# Survey of gap between filled and empty levels and maximum atomic spin moment across point defects in crystals that contain oxygen

Listed below are 10 point defects in crystals that contain oxygen together with their gap between filled and empty levels and maximum atomic spin moment, each obtained from a PBEsol calculation in ABINIT 10.8.3. The crystal structures were relaxed beforehand with PBE, a different method from the one used for the values here.

| crystal | crystal structure | defect | gap between filled and empty levels (eV) | max. spin moment of an atom (μB) |
|---|---|---|---|---|
| NbPO5 | P4/nmm | P vacancy, cell of 27 atoms | 0.000 | 0.86 |
| LiNbO3 | R-3 | Nb vacancy, cell of 39 atoms | 0.000 | 0.76 |
| HfSi3O8 | P2/m | 12.5% N | 0.000 | 0.37 |
| MgSiO3 | C2/m | Ag-doped, cell of 30 atoms | 0.000 | 0.40 |
| ZrO2 | P2_1/c | 25% Nb | 0.000 | 0.49 |
| Ta2O5 | Cmmm | 20% N | 0.114 | 0.64 |
| SiO2 | I4_1/amd | 25% N | 0.176 | 0.39 |
| ScPO4 | I-4 | Pb-doped, cell of 24 atoms | 0.343 | 0.16 |
| Si2GeO6 | C2 | 16.7% N | 0.601 | 0.73 |
| LiAlO2 | P4_12_12 | 12.5% N | 0.632 | 0.68 |

In this table the maximum atomic spin moment and the gap between filled and empty levels vary without any obvious connection to one another.